Change in volume per atom, substitution energy and distance to the site's neighbours of point defects in crystals that contain calcium

Below are 13 point defects in crystals that contain calcium. We calculated their change in volume per atom, substitution energy and distance to the site's neighbours with PBE, using VASP.

\begin{tabular}{lrrrrr}
\hline
crystal & crystal structure & defect & change in volume (\%) & substitution energy (eV) & mean distance to neighbours (Å) \\
\hline
Ca2Si3C & R32 & P-doped, cell of 24 atoms & 5.0 & -1.881 & 2.4312 \\
Ca2Mg3Si & R-3m & Ga-doped, cell of 24 atoms & 1.1 & -0.336 & 3.0231 \\
BaCaTi2O6 & Pmm2 & Sr-doped, cell of 40 atoms & -0.8 & -0.120 & 2.6222 \\
CaNi2As2 & I4/mmm & Si-doped, cell of 25 atoms & -0.9 & -0.100 & 2.3153 \\
Ca3SbN & Pm-3m & Te-doped, cell of 35 atoms & -0.1 & -0.034 & 3.4897 \\
Ca2Sn & Pnma & Sr-doped, cell of 24 atoms & 0.5 & 0.243 & 3.2808 \\
CaZn2Sb2 & P-3m1 & Ga-doped, cell of 30 atoms & 0.7 & 0.512 & 2.7797 \\
CaCN2 & R-3m & B-doped, cell of 32 atoms & 0.3 & 1.140 & 1.3377 \\
Ca3Ag3BiP2 & P-6 & Ge-doped, cell of 27 atoms & 1.0 & 1.194 & 2.9586 \\
Ca2SiCO6 & R32 & Mg-doped, cell of 40 atoms & -3.0 & 1.471 & 2.2022 \\
CaAl2Si2 & P-3m1 & Pb-doped, cell of 30 atoms & 2.4 & 1.535 & 2.7342 \\
CaCdF4 & R-3m & Al-doped, cell of 24 atoms & 2.7 & 2.678 & 2.2222 \\
CaLu2S4 & spinel & In-doped, cell of 28 atoms & -0.4 & 3.505 & 2.6740 \\
\hline
\end{tabular}

The substitution energy does not tell you much about the distance to the site's neighbours here. We see no clear trend. Of all crystals in the table, In-doped CaLu2S4 has the highest substitution energy (3.505 eV). P-doped Ca2Si3C has the lowest substitution energy (−1.881 eV).